The values in this table come from PBE calculations in VASP 6.6.1 and cover the change in volume per atom, distance to the site's neighbours and maximum gap near the Fermi level of 8 point defects in crystals that contain aluminium.

```
crystal     crystal structure                      defect  change in volume (%)  mean distance to neighbours (Å)  max. gap near the Fermi level (eV)
YAl2BiO6                  R32  Mg-doped, cell of 40 atoms                  -0.8                             2.11                                 2.6
Al5As4P                   R3m  Zn-doped, cell of 30 atoms                  -0.1                             2.47                                 1.2
YSc2Al2N5                 R3m   C-doped, cell of 40 atoms                   0.7                             2.20                                 0.2
Sc2AlN3                  C2/m                     8.33% O                   1.2                             2.32                                 0.7
AlGa4As2P3               Imm2                      25% Ge                   1.9                             2.47                                 0.3
GaAlN2                   P3m1                    5.56% Si                   4.5                             2.27                                 0.9
YAl4GaN6                   Cm  Pb-doped, cell of 24 atoms                   5.3                             2.32                                 1.1
AlN                  P6_3/mmc   S-doped, cell of 32 atoms                   5.4                             2.29                                 1.9
```

Across these crystals, knowing the maximum gap near the Fermi level tells little about the distance to the site's neighbours. Of all entries, Mg-doped YAl2BiO6 reaches the largest maximum gap near the Fermi level (2.6 eV), while C-doped YSc2Al2N5 shows the smallest (0.2 eV).